**The mean nearest-neighbour distance and band gap of crystals of space group C2/c**

Calculations with PBE in GPAW have given us the mean nearest-neighbour distance and band gap of 11 crystals of space group C2/c, which are set out in the table below.

| crystal | mean nearest-neighbour distance (Å) | band gap (eV) |
|---|---|---|
| CsGaTe2 | 3.01 | 1.46 |
| Ga | 2.76 | 0.00 |
| Ru2Mo | 2.66 | 0.00 |
| RbGaS2 | 2.61 | 2.90 |
| Zn2As3I | 2.53 | 0.95 |
| KMnS2 | 2.47 | 0.20 |
| ZrTa2C3 | 2.25 | 0.00 |
| ZrTaAlC3 | 2.21 | 0.00 |
| TiTaNbN3 | 2.14 | 0.00 |
| BiVO4 | 1.91 | 0.94 |
| NiH2SeO5 | 1.49 | 1.24 |

No consistent trend links the band gap to the mean nearest-neighbour distance across these crystals.